This table collects calculated density of states near the Fermi level and surface energy for 17 films with (11-20) faces. All values come from PBEsol calculations carried out in GPAW.

```
crystal          crystal structure    film  DOS within 0.2 eV of the Fermi level (states/eV per atom)  surface energy (J/m²)
VN(11-20)                  WC type   5.4 Å                                                      0.765                   3.62
GaAl3As4(11-20)              P-3m1   7.5 Å                                                      0.279                   0.53
ZrHfN2(11-20)                P-6m2   9.4 Å                                                      0.514                   2.86
ZnCo(11-20)                WC type   6.4 Å                                                      0.823                   1.82
LaGa2(11-20)                P6/mmm  10.7 Å                                                      0.880                   1.36
NbVN2(11-20)                 P-6m2   7.2 Å                                                      0.683                   2.85
NiPd(11-20)                   R-3m   4.0 Å                                                      1.811                   2.13
TiRh(11-20)                   R-3m   7.3 Å                                                      1.163                   2.05
Hf2HC(11-20)                  R-3m   9.8 Å                                                      0.517                   2.94
TaC(11-20)                 WC type   9.1 Å                                                      0.552                   2.88
TiMoN2(11-20)                P-6m2   3.5 Å                                                      0.570                   1.57
MoSiC2(11-20)                  R3m   9.3 Å                                                      0.464                   2.08
Al6Ag(11-20)                   R-3   7.5 Å                                                      0.365                   1.05
Y(11-20)                       hcp   3.6 Å                                                      3.304                   1.20
TiTaSi2(11-20)                R-3m   5.4 Å                                                      0.893                   2.12
AlCo2Si2(11-20)              P-3m1   7.8 Å                                                      0.548                   1.88
CoPtO2(11-20)                 R-3m   7.0 Å                                                      0.574                   1.84
```

Sorting the crystals by surface energy leaves the density of states near the Fermi level without any clear pattern.